# Density and mean nearest-neighbour distance of crystals that contain oxygen

The following table contains density and mean nearest-neighbour distance for 13 crystals that contain oxygen. The values were calculated with UPET 0.3.1 at the PET-OMat-S level. The mean atomic mass is not a result of the calculations but follows directly from the formula. Whether each of these crystals can actually be made is not shown by such calculations, and some are known only on paper.

```json
[
  {"crystal": "SrTi2PbO6", "structure": "P4/mmm", "density (g/cm³)": 6.5, "mean atomic mass (u)": 49, "mean nearest-neighbour distance (Å)": 2.137},
  {"crystal": "CrCoO3", "structure": "R32", "density (g/cm³)": 5.6, "mean atomic mass (u)": 32, "mean nearest-neighbour distance (Å)": 1.945},
  {"crystal": "LaNbSi2O8", "structure": "I-4m2", "density (g/cm³)": 4.7, "mean atomic mass (u)": 35, "mean nearest-neighbour distance (Å)": 1.756},
  {"crystal": "NaVO2", "structure": "C2/m", "density (g/cm³)": 4.0, "mean atomic mass (u)": 26, "mean nearest-neighbour distance (Å)": 2.161},
  {"crystal": "ZrPbSeO2", "structure": "P4/mmm", "density (g/cm³)": 7.0, "mean atomic mass (u)": 82, "mean nearest-neighbour distance (Å)": 2.399},
  {"crystal": "YFeAsO", "structure": "P4/nmm", "density (g/cm³)": 6.4, "mean atomic mass (u)": 59, "mean nearest-neighbour distance (Å)": 2.261},
  {"crystal": "YMnO3", "structure": "P6_3/mmc", "density (g/cm³)": 4.9, "mean atomic mass (u)": 38, "mean nearest-neighbour distance (Å)": 2.013},
  {"crystal": "CdSeO3", "structure": "Pnma", "density (g/cm³)": 6.5, "mean atomic mass (u)": 48, "mean nearest-neighbour distance (Å)": 2.106},
  {"crystal": "MgZnO2", "structure": "R3m", "density (g/cm³)": 4.1, "mean atomic mass (u)": 30, "mean nearest-neighbour distance (Å)": 1.993},
  {"crystal": "Ba3Ti3O8", "structure": "C2/m", "density (g/cm³)": 5.6, "mean atomic mass (u)": 49, "mean nearest-neighbour distance (Å)": 2.150},
  {"crystal": "SrTi2PbO6", "structure": "P4mm", "density (g/cm³)": 6.4, "mean atomic mass (u)": 49, "mean nearest-neighbour distance (Å)": 2.047},
  {"crystal": "Ba2ZnMoO6", "structure": "Fm-3m", "density (g/cm³)": 6.4, "mean atomic mass (u)": 53, "mean nearest-neighbour distance (Å)": 2.157},
  {"crystal": "Sr2ZrMnO6", "structure": "P4/mmm", "density (g/cm³)": 5.3, "mean atomic mass (u)": 42, "mean nearest-neighbour distance (Å)": 2.134}
]
```

The highest density in the table is found for ZrPbSeO2 (7.0 g/cm³), the lowest for NaVO2 (4.0 g/cm³). Where the density is higher, the mean atomic mass is, as a rule, higher too. Against this trend, the mean atomic mass of SrTi2PbO6 (P4/mmm) (49 u) is lower than that of YFeAsO (59 u), even though the density of SrTi2PbO6 (P4/mmm) (6.5 g/cm³) is higher than that of YFeAsO (6.4 g/cm³). For the 3 crystals that contain lead, the density averages 6.6 g/cm³, whereas the remaining crystals average 5.3 g/cm³.